### Calculated mean nearest-neighbour distances of crystals of space group P-1

The mean nearest-neighbour distances of 18 crystals of space group P-1 were computed at the MACE-MPA-0 level with MACE. The table below gives the results. The mean atomic mass column followed directly from each formula and was not calculated.

```
crystal,mean nearest-neighbour distance (Å),mean atomic mass (u)
Al2SiO5,1.7338,20
MgMoH2O5,1.5528,22
Li4TeO5,1.9966,24
MnAlO3,1.8934,26
Li3AlMo2As2O14,1.8122,28
ZnAgP2HO7,1.5575,29
Li3GaMo2As2O14,1.8144,30
CaZrC4,1.6658,30
CaCd3C4O12,1.5051,31
Li3InMo2As2O14,1.8207,32
Zn2CuAs2O8,1.7793,36
CoCuP4,2.2308,41
Li4Sc2BiSbS8,2.6375,44
Cs2Na2SiO4,2.0900,45
CuPbF6,2.0098,48
TiTa2NbO8,2.0177,53
GaSiGe2,2.5691,61
ReSb4,2.6673,135
```

Where the mean nearest-neighbour distance was larger, the mean atomic mass was usually higher too. Li4TeO5 and CaCd3C4O12 went against this tendency. Li4TeO5 had the larger mean nearest-neighbour distance (1.9966 Å against 1.5051 Å), yet its mean atomic mass (24 u) was lower than that of CaCd3C4O12 (31 u).

The mean nearest-neighbour distance hardly differed between Li4Sc2BiSbS8 (2.6375 Å) and ReSb4 (2.6673 Å), while the mean atomic mass did: 44 u against 135 u. Of all entries, ReSb4 gave the largest mean nearest-neighbour distance (2.6673 Å) and CaCd3C4O12 the smallest (1.5051 Å). Down one group of the periodic table, the mean nearest-neighbour distance rose steadily: Li3AlMo2As2O14 1.8122 Å, Li3GaMo2As2O14 1.8144 Å, Li3InMo2As2O14 1.8207 Å.